Table: band gaps for crystals that contain arsenic

We calculate band gaps for 11 crystals that contain arsenic with RPBE, using VASP 6.6.1, and list them below. These calculations use structures relaxed earlier with PBEsol. The formula alone fixes the mean atomic mass, so no calculation enters that column.

| crystal | structure | mean atomic mass (u) | band gap (eV) |
|---|---|---|---|
| Ga2In2Sb3As | Cm | 101.2 | 0.000 |
| ZrCuSiAs | P4/nmm | 64.4 | 0.000 |
| In6Sb3AsP2 | Pmm2 | 99.3 | 0.000 |
| AlIn2SbAs2 | P3m1 | 88.0 | 0.000 |
| V3Ga3As8 | P-6 | 68.7 | 0.000 |
| Ga6Sb3AsP2 | Pmm2 | 76.7 | 0.259 |
| SrInAs | P3m1 | 92.5 | 0.467 |
| GaAs | zinc blende | 72.3 | 0.501 |
| Al4Ga4As5P3 | Pm | 53.4 | 1.184 |
| Ba10As5Br4Cl | R-3m | 105.1 | 1.192 |
| AlAs | zinc blende | 51.0 | 1.537 |

Of the crystals listed, 4 contain antimony. Their mean band gap is 0.065 eV, that of the others 0.697 eV. Knowing the mean atomic mass of a crystal here says little about its band gap.